## Calculated Poisson's ratio, elastic constant C11, elastic constant C44 and elastic constant C12 for elemental crystals

The table below lists the Poisson's ratio, elastic constant C11, elastic constant C44 and elastic constant C12 of 12 elemental crystals, all calculated with MEAM in LAMMPS.

```
crystal        Poisson's ratio  C11 (GPa)  C44 (GPa)  C12 (GPa)
Zr (P6/mmm)              0.370        155         12         82
Li (R-3m)                0.323         21          4         12
Ti (fcc)                 0.312        149         63         89
Li (fcc)                 0.311         16         10         11
Co (Fd-3m)               0.291        281         99        132
Mg (R-3m)                0.283         64         17         26
Pd (Fd-3m)               0.275        259         92        110
Cr (bcc)                 0.233        344        131        115
Si (diamond)             0.231        163         79         67
C (diamond)              0.231        642        458        346
C (P6_3/mmc)             0.225        895        220        353
Si (P6_3/mmc)            0.166        194         58         67
```

As a rule, though not in every case, the crystals with a higher Poisson's ratio are those with a lower elastic constant C11. A counterexample is Zr, whose Poisson's ratio (0.370) is higher than that of Li (fcc) (0.311) but whose elastic constant C11 (155 GPa) is higher than the value for Li (fcc) (16 GPa).

A further case is Co compared with Si (diamond): the Poisson's ratio of Co is higher (0.291 against 0.231), and still its elastic constant C11 of 281 GPa is higher than the 163 GPa found for Si (diamond). At one end of the range sits Zr, whose Poisson's ratio is 0.370, and at the other end sits Si (P6_3/mmc), with 0.166.